### Lattice parameter c and density of crystals of space group I4_1/a

We calculated lattice parameter c and density for 9 crystals of space group I4_1/a. All values come from r2SCAN+SOC calculations carried out in the unnamed plane-wave code.

\begin{tabular}{lrr}
\hline
crystal & c (Å) & density (g/cm³) \\
\hline
HfTiO4 & 10.419 & 7.6 \\
ZrHfO4 & 10.431 & 8.3 \\
HfGeO4 & 10.519 & 8.4 \\
CaMoO4 & 11.382 & 4.3 \\
SrMoO4 & 11.984 & 4.7 \\
MoPbO4 & 12.054 & 6.8 \\
BaMoO4 & 12.754 & 4.9 \\
CaWS4 & 15.112 & 4.0 \\
SrWS4 & 15.622 & 4.2 \\
\hline
\end{tabular}

The density ranges from 4.0 g/cm³ for CaWS4 to 8.4 g/cm³ for HfGeO4. In most pairs of crystals, the one with the higher density has the smaller lattice parameter c. The comparison of HfGeO4 with HfTiO4 runs against the tendency: the density of HfGeO4 is higher (8.4 g/cm³ against 7.6 g/cm³), whereas its lattice parameter c is larger (10.519 Å against 10.419 Å). Averaged over the 3 crystals that contain hafnium, the density is 8.1 g/cm³, while the remaining crystals average 4.8 g/cm³. Within the series CaMoO4 4.3 g/cm³, SrMoO4 4.7 g/cm³, BaMoO4 4.9 g/cm³, where one element is replaced by the next one down its group, the density increases every time.